### Crystals of three elements and their calculated formation energy and mean nearest-neighbour distance

The table lists the formation energy and mean nearest-neighbour distance of 9 crystals of three elements, as calculated with r2SCAN in GPAW 26.7.0.

| crystal | structure | formation energy (eV/atom) | mean nearest-neighbour distance (Å) |
|---|---|---|---|
| GaIn5As6 | Cm | −0.395 | 2.578 |
| VCu3Se4 | I-43m | −0.069 | 2.459 |
| MnPtSn | P4_2/mmc | −0.477 | 2.709 |
| Ta2VC3 | P-3m1 | −0.649 | 2.176 |
| LiCdH2 | P4/mmm | 0.079 | 2.092 |
| NiPd7B4 | Cm | −0.231 | 2.065 |
| TiSnO3 | Amm2 | −2.425 | 1.916 |
| Ge4SnPb | P3m1 | 0.126 | 2.569 |
| InCuTe2 | P3m1 | −0.315 | 2.642 |

Among the crystals listed, Ge4SnPb has the highest formation energy, at 0.126 eV/atom, and TiSnO3 the lowest, at −2.425 eV/atom. The formation energy and the mean nearest-neighbour distance do not appear to be related in any clear way here. Averaged over the 3 crystals that contain tin, the formation energy is −0.925 eV/atom. For the other crystals the average is −0.263 eV/atom.